For 6 point defects in crystals that contain gallium, the substitution energy, distance to the site's neighbours and change in volume per atom given here were calculated with PBE+D3, using CP2K.

```
crystal	crystal structure	defect	substitution energy (eV)	mean distance to neighbours (Å)	change in volume (%)
Li4GaAu2Pb	R3m	Sn-doped, cell of 32 atoms	-0.419	2.96	-1.081
GaAgTe2	I-42d	Zn-doped, cell of 32 atoms	0.141	2.69	0.293
Ga3Sb2As	I-4m2	Se-doped, cell of 30 atoms	-0.035	2.65	1.171
GaIn2P3	P3m1	Mg-doped, cell of 24 atoms	0.036	2.51	-0.971
GaInS2	R3m	Zn-doped, cell of 28 atoms	0.461	2.45	-1.027
Al2GaAsP2	P3m1	Zn-doped, cell of 24 atoms	1.101	2.43	-0.426
```

With 2.96 Å, Sn-doped Li4GaAu2Pb shows the largest distance to the site's neighbours of the set, while Zn-doped Al2GaAsP2, with 2.43 Å, shows the smallest. Crystals with a higher substitution energy tend, on the whole, to have a smaller distance to the site's neighbours. An exception is Zn-doped GaAgTe2 compared with Se-doped Ga3Sb2As: its substitution energy is higher, 0.141 eV against -0.035 eV, yet its distance to the site's neighbours, 2.69 Å, is larger than the 2.65 Å of Se-doped Ga3Sb2As.

The defect energies are for neutral defects, with atoms exchanged with the pure elements.